### Calculated degree of spin polarisation near the Fermi level, Fermi velocity, density and maximum atomic spin moment of crystals of two elements

Below, the degree of spin polarisation near the Fermi level, Fermi velocity, density and maximum atomic spin moment are listed for 6 crystals of two elements. These values were obtained from calculations with PBE in VASP 6.6.1.

```
crystal   structure  degree of spin polarisation (%)  mean Fermi velocity (×10⁵ m/s)  density (g/cm³)  max. spin moment of an atom (μB)
NiCu           C2/m                               40                             2.4              8.9                               0.2
CoRu           Cmme                               30                             3.1             10.3                               1.8
AlFe3    Cu3Au type                               40                             2.9              6.6                               2.3
MnN       rock salt                                3                             5.0              6.6                               2.8
FeCu3         Fm-3m                               47                             4.3              8.5                               2.8
GdY            R-3m                               20                             2.5              6.3                               6.9
```

The density ranges from 6.3 g/cm³ for GdY to 10.3 g/cm³ for CoRu. The maximum atomic spin moment and the density broadly run in opposite directions: the crystals with a larger maximum atomic spin moment mostly have a lower density. An exception is seen with FeCu3 and AlFe3: FeCu3 has the larger maximum atomic spin moment (2.8 μB against 2.3 μB), yet its density (8.5 g/cm³) is higher than that of AlFe3 (6.6 g/cm³).